# Computed maximum gap near the Fermi level and defect formation energy of selected point defects in crystals that contain vanadium

The maximum gap near the Fermi level and defect formation energy of 11 point defects in crystals that contain vanadium were computed with VASP 6.6.1, using PBEsol, and are shown in the following table.

| crystal | crystal structure | defect | max. gap near the Fermi level (eV) | defect formation energy (eV) |
|---|---|---|---|---|
| VCoNiSi3 | R3m | Co-on-Si antisite (next to 3 Co and 1 Ni), cell of 24 atoms | 0.220 | 2.11 |
| VF2 | rutile | H interstitial, +0.5% biaxial strain in the (001) plane, cell of 25 atoms | 0.459 | 0.85 |
| VCu3Se4 | P-43m | Se interstitial, cell of 33 atoms | 0.495 | 2.01 |
| V2MnO6 | C2/m | O vacancy (site 3 of 3), cell of 26 atoms | 0.503 | 4.14 |
| V2NiTe2O10 | P-1 | O vacancy (next to 1 Te and 2 V), cell of 29 atoms | 0.601 | 3.08 |
| VInC2 | R3m | V vacancy, cell of 27 atoms | 0.648 | 3.15 |
| LuV4AgO12 | P-1 | O vacancy (site 6 of 6), cell of 35 atoms | 0.838 | 4.18 |
| VGaHg4O8 | F222 | Hg vacancy (site 1 of 2), cell of 27 atoms | 1.282 | 3.08 |
| NaV3O8 | P2_1/m | O vacancy (site 6 of 8), cell of 47 atoms | 1.627 | 2.89 |
| BiVO4 | I4_1/a | O vacancy, cell of 23 atoms | 1.839 | 4.26 |
| Lu2NbVO8 | I-4 | Li interstitial, cell of 25 atoms | 2.754 | -0.42 |

The maximum gap near the Fermi level does not follow the defect formation energy in any clear way here. No crystal in the table exceeds the defect formation energy of the O vacancy in BiVO4, which is 4.26 eV, and none falls below that of the Li interstitial in Lu2NbVO8, which is -0.42 eV. The defect energies refer to neutral defects, with atoms exchanged with the pure elements.